A comparison of band gap, effective hole mass and effective electron mass in crystals that contain calcium

In the following table, 12 crystals that contain calcium are compared by their band gap, effective hole mass and effective electron mass. These values come from calculations with WC in FLEUR MaX-R8.1. For the relaxation of the crystal structures, r2SCAN was used, a different method from the one behind these values.

```
crystal     structure  band gap (eV)  hole mass (mₑ)  electron mass (mₑ)
CaMg2Sb2        P-3m1            0.8             0.2               0.299
CaCl2          rutile            5.3             2.1               0.917
CaMg2Bi2        P-3m1            0.5             0.1               0.037
Ca2AuP        Heusler            0.3             0.1               0.143
CaAl2C2         P-3m1            0.7             0.5               0.382
Sr2CaTe3        P-3m1            1.6             0.3               0.353
Sr2CaSe3        P-3m1            2.1             0.4               0.386
CaZnO2          P-4m2            1.1             3.4               0.264
BaCaZr2O6        Cmmm            3.1             1.3               0.516
SrCa2AsBr3     P4/mmm            1.3             0.3               0.406
Sr2CaO3         P-3m1            3.3             0.8               0.527
CaZr2PbO6        Cmmm            2.9             0.5               0.650
```

The largest band gap is found for CaCl2 and the smallest for Ca2AuP, with values of 5.3 eV and 0.3 eV. Crystals with a larger effective electron mass mostly have a larger band gap as well, although this is a tendency and not a strict rule. An exception is CaAl2C2: its effective electron mass is larger than that of CaZnO2 (0.382 mₑ against 0.264 mₑ), yet its band gap is smaller (0.7 eV against 1.1 eV).